## Calculated maximum gap near the Fermi level and outward shift of the neighbours of point defects in crystals that contain sulfur

The table below lists the maximum gap near the Fermi level and outward shift of the neighbours of 17 point defects in crystals that contain sulfur, calculated with PBE+D3(BJ) in VASP.

| crystal | crystal structure | defect | max. gap near the Fermi level (eV) | mean outward shift of neighbours (Å) |
|---|---|---|---|---|
| Sb2S3 | C2/m | S vacancy (2-fold site), cell of 29 atoms | 0.408 | -0.11 |
| Ga4Te3S | P3m1 | S-on-Te antisite (site 3 of 3), −2% biaxial strain in the (0001) plane, cell of 32 atoms | 0.464 | -0.09 |
| HfSnSe3S | P3m1 | S-on-Hf antisite, cell of 24 atoms | 0.547 | -0.09 |
| Sb2TeSeS | R3m | Se-on-Sb antisite (6-fold site), cell of 35 atoms | 0.291 | -0.08 |
| Ga4Te2SeS | P3m1 | S-on-Se antisite, cell of 32 atoms | 0.210 | -0.04 |
| GaIn3Se3S | P3m1 | S-on-Se antisite (site 1 of 3), cell of 32 atoms | 0.469 | -0.03 |
| Mo2SeS3 | Pmn2_1 | S vacancy (site 2 of 3), cell of 23 atoms | 0.310 | -0.02 |
| WMoSe2S2 | P3m1 | Mo-on-W antisite, cell of 24 atoms | 0.727 | 0.00 |
| In4TeSe2S | R3m | S-on-In antisite (site 1 of 4), cell of 32 atoms | 0.321 | 0.00 |
| W3MoS8 | Pmm2 | S-on-W antisite (site 1 of 3), cell of 24 atoms | 0.336 | 0.02 |
| WMoSeS3 | P3m1 | Se-on-S antisite (site 3 of 3), cell of 24 atoms | 0.736 | 0.02 |
| MoS2 | P6_3/mmc | S-on-Mo antisite, +1% biaxial strain in the (0001) plane, cell of 24 atoms | 0.205 | 0.03 |
| In4Se3S | P3m1 | Se-on-S antisite, cell of 32 atoms | 0.447 | 0.04 |
| W4TeS7 | P3m1 | W vacancy (site 3 of 4), cell of 35 atoms | 0.319 | 0.04 |
| W2Se3S | P-6m2 | Se-on-S antisite, cell of 36 atoms | 0.630 | 0.04 |
| Ga4TeSe2S | P3m1 | Se-on-S antisite, cell of 32 atoms | 0.575 | 0.05 |
| WMoTe2S2 | P3m1 | Te-on-S antisite (next to 3 Mo), cell of 24 atoms | 0.383 | 0.09 |

Of the crystals listed, the Se-on-S antisite in WMoSeS3 has the largest maximum gap near the Fermi level, at 0.736 eV, and the S-on-Mo antisite in MoS2 has the smallest, at 0.205 eV. For the crystals listed, the maximum gap near the Fermi level varies without any clear dependence on the outward shift of the neighbours.